We consider 12 crystals of space group P-6m2 that contain bromine. Their lattice parameter a, density, density of states near the Fermi level and formation energy, given in the table, are results of PBE+D3(BJ) calculations carried out in VASP.

```
crystal    a (Å)  density (g/cm³)  DOS within 0.2 eV of the Fermi level (states/eV per atom)  formation energy (eV/atom)
VInP2Br2   3.666              4.7                                                       0.58                     -0.3898
VBiP2Br2   3.623              5.6                                                       0.55                     -0.3468
MoBiBr     3.299              9.3                                                       1.11                      0.1528
MoSbBr     3.239              7.6                                                       1.03                      0.0399
MoAsBr     3.150              7.2                                                       0.91                     -0.0390
ReMoP2Br2  3.204              7.8                                                       0.62                     -0.0827
WPBr       3.165              9.2                                                       0.82                      0.1156
VSbP2Br2   3.591              4.7                                                       0.56                     -0.2690
In2SbBr    4.556              4.4                                                       0.44                     -0.1359
VTlP2Br2   3.695              5.7                                                       0.51                     -0.3520
MoPBr      3.186              6.4                                                       0.89                     -0.0736
VSbAs2Br2  3.652              5.5                                                       0.44                     -0.1937
```

A higher density of states near the Fermi level is generally accompanied by a smaller lattice parameter a in this table. The tendency does not hold in every case. Compare MoBiBr and WPBr: the former has the higher density of states near the Fermi level (1.11 states/eV per atom against 0.82 states/eV per atom), but its lattice parameter a is larger (3.299 Å against 3.165 Å).